For 13 crystals that contain lithium I calculated the density and mean nearest-neighbour distance with PET-MAD-S 1.6, using UPET 0.3.1, and collected the results below. Mean atomic mass is listed for reference. It follows from the formula.

| crystal | mean atomic mass (u) | density (g/cm³) | mean nearest-neighbour distance (Å) |
|---|---|---|---|
| LiCuH2 (P4/mmm) | 18.1 | 4.218 | 1.920 |
| NaLiSb2F12 (R-3m) | 31.3 | 3.184 | 1.926 |
| NaLi2F3 (I4/mmm) | 15.6 | 2.673 | 1.987 |
| BaLiGaF6 (P312) | 36.4 | 4.165 | 1.991 |
| Li4AsH (I4_1/a) | 17.3 | 1.882 | 1.995 |
| Li4IN (R-3m) | 28.1 | 2.983 | 2.160 |
| Li2TaNbN2Cl2 (P-6m2) | 48.3 | 6.099 | 2.268 |
| Li2MoGeS6 (R-3) | 37.5 | 3.534 | 2.394 |
| Li9Al4 (P-1) | 13.1 | 1.292 | 2.690 |
| LiScSn (half-Heusler) | 56.9 | 4.511 | 2.732 |
| Ba4LiAuPt2As4 (Imm2) | 120.3 | 7.546 | 2.840 |
| Li3SbTe4 (Cmmm) | 81.6 | 5.302 | 2.991 |
| CaLiTl2 (F-43m) | 113.9 | 7.470 | 3.204 |

The highest density belongs to Ba4LiAuPt2As4 (7.546 g/cm³), the lowest to Li9Al4 (1.292 g/cm³). Density and mean atomic mass tend to move together here. The crystals with a higher density mostly show a higher mean atomic mass. LiCuH2 and NaLiSb2F12 go against this. LiCuH2 has the higher density of the two (4.218 g/cm³ against 3.184 g/cm³), yet its mean atomic mass is lower: 18.1 u against 31.3 u. Density is mean atomic mass over volume per atom. For NaLiSb2F12 the atoms are heavier than for LiCuH2, but the volume per atom is larger too, 16.34 Å³ against 7.13 Å³, and by enough to make NaLiSb2F12 the less dense of the two.

These results don't show whether each crystal can be made. Some have only been described on paper.